Results for crystals of space group R-3m: volume per atom and band gap

We consider 6 crystals of space group R-3m. Their volume per atom and band gap were computed in SIESTA 5.4.2 at the PW91 level and are listed below. The mean atomic mass depends only on the formula. It is therefore not an outcome of the calculations.

| crystal | mean atomic mass (u) | volume per atom (Å³) | band gap (eV) |
|---|---|---|---|
| KBiTe2 | 125.8 | 37.845 | 1.10 |
| NaBiTe2 | 121.8 | 33.654 | 1.09 |
| Sb | 121.8 | 32.093 | 0.00 |
| LiBiTe2 | 117.8 | 29.958 | 1.08 |
| AuAsO2 | 76.0 | 14.953 | 0.37 |
| Li5Zn2 | 23.6 | 15.745 | 0.00 |

A trend is visible. Crystals with a larger volume per atom mostly show a larger band gap. Compare Sb and AuAsO2. The volume per atom of Sb is larger, at 32.093 Å³ against 14.953 Å³. Yet its band gap is smaller: 0.00 eV against 0.37 eV.